### Single layers: minimum direct gap, ionisation energy and electron affinity

Consider 10 single layers. For each of them, minimum direct gap, ionisation energy and electron affinity were calculated with PBEsol, using PySCF 2.15.1, and the results are collected in the table. Structural relaxation was not part of these runs: it had been done before with PBE+D3(BJ).

\begin{tabular}{lrrr}
\hline
crystal & minimum direct gap (eV) & ionisation energy (eV) & electron affinity (eV) \\
\hline
HfTiS4 & 0.360 & 6.24 & 5.88 \\
BiSbTe3 & 1.023 & 5.14 & 4.33 \\
MoTe2 & 1.192 & 4.03 & 2.84 \\
HfSe2 & 1.464 & 5.58 & 5.10 \\
WMoSe4 & 1.549 & 5.26 & 3.71 \\
WSe2 & 1.673 & 5.07 & 3.43 \\
MoS2 & 1.808 & 5.99 & 4.18 \\
PtS2 & 1.901 & 6.18 & 4.38 \\
WS2 & 1.974 & 5.62 & 3.65 \\
As2S3 & 2.202 & 5.86 & 3.90 \\
\hline
\end{tabular}

As a rule, though not without exceptions, a larger electron affinity goes together with a higher ionisation energy in this table. Compare BiSbTe3 with WS2. With 4.33 eV against 3.65 eV, BiSbTe3 has the larger electron affinity, and still its ionisation energy is lower: 5.14 eV against 5.62 eV. The ionisation energy ranges from 4.03 eV for MoTe2 up to 6.24 eV for HfTiS4. Averaged over the 5 crystals that contain sulfur, the ionisation energy comes to 5.98 eV, compared with 5.02 eV for the rest.